Calculated change in volume per atom, maximum gap near the Fermi level and distance to the site's neighbours of germanium-doped crystals

Listed here are 14 germanium-doped crystals together with their change in volume per atom, maximum gap near the Fermi level and distance to the site's neighbours, each obtained from a PBEsol calculation in VASP.

```
crystal     crystal structure                      defect  change in volume (%)  max. gap near the Fermi level (eV)  mean distance to neighbours (Å)
La2SiO5                P2_1/c  Ge-doped, cell of 32 atoms                  0.94                                4.44                             1.76
CO2                    P3_121  Ge-doped, cell of 27 atoms                  8.43                                5.24                             1.73
Sc3GaIn2N6               P3m1  Ge-doped, cell of 36 atoms                 -1.42                                0.60                             2.08
SiO2                 P4_12_12  Ge-doped, cell of 24 atoms                 -0.62                                5.07                             1.74
Mg3BN3               P6_3/mmc  Ge-doped, cell of 42 atoms                  4.22                                0.41                             1.89
Al2Ga2AsP3               Fmm2  Ge-doped, cell of 32 atoms                  0.15                                1.15                             2.41
SrZn2P2                 P-3m1  Ge-doped, cell of 30 atoms                  0.78                                0.47                             2.49
Al2CdS4                   I-4  Ge-doped, cell of 35 atoms                  1.08                                1.83                             2.40
AlInAsP                   R3m  Ge-doped, cell of 28 atoms                  0.85                                0.82                             2.51
CaLaAlO4                 I4mm  Ge-doped, cell of 35 atoms                  0.53                                2.96                             1.86
AlGa2In3N6               P3m1  Ge-doped, cell of 36 atoms                 -1.66                                0.32                             1.87
AlN                  P6_3/mmc  Ge-doped, cell of 32 atoms                  1.88                                1.90                             2.04
Al6Sb5As                   Pm  Ge-doped, cell of 24 atoms                 -1.87                                0.68                             2.47
C                     diamond  Ge-doped, cell of 54 atoms                  3.67                                3.54                             1.77
```

Where the distance to the site's neighbours is larger, the maximum gap near the Fermi level is mostly smaller. Not every pair follows the pattern. For Ge-doped Al2Ga2AsP3 and Ge-doped AlGa2In3N6, the distances to the site's neighbours are 2.41 Å and 1.87 Å, so Ge-doped Al2Ga2AsP3 has the larger distance to the site's neighbours, yet the maximum gaps near the Fermi level are 1.15 eV and 0.32 eV, and the maximum gap near the Fermi level of Ge-doped Al2Ga2AsP3 is the larger one.

The tendency is broken again by Ge-doped AlInAsP and Ge-doped Mg3BN3. With 2.51 Å, the distance to the site's neighbours of Ge-doped AlInAsP is larger than the 1.89 Å of Ge-doped Mg3BN3, whereas its maximum gap near the Fermi level is larger, at 0.82 eV compared with 0.41 eV. Ge-doped Mg3BN3 and Ge-doped CaLaAlO4 have nearly the same distance to the site's neighbours, 1.89 Å and 1.86 Å, but clearly different maximum gaps near the Fermi level, 0.41 eV and 2.96 eV. The distance to the site's neighbours ranges from 1.73 Å for Ge-doped CO2 to 2.51 Å for Ge-doped AlInAsP. Among the 3 crystals that contain phosphorus, the distance to the site's neighbours averages 2.47 Å, while the others average 1.96 Å.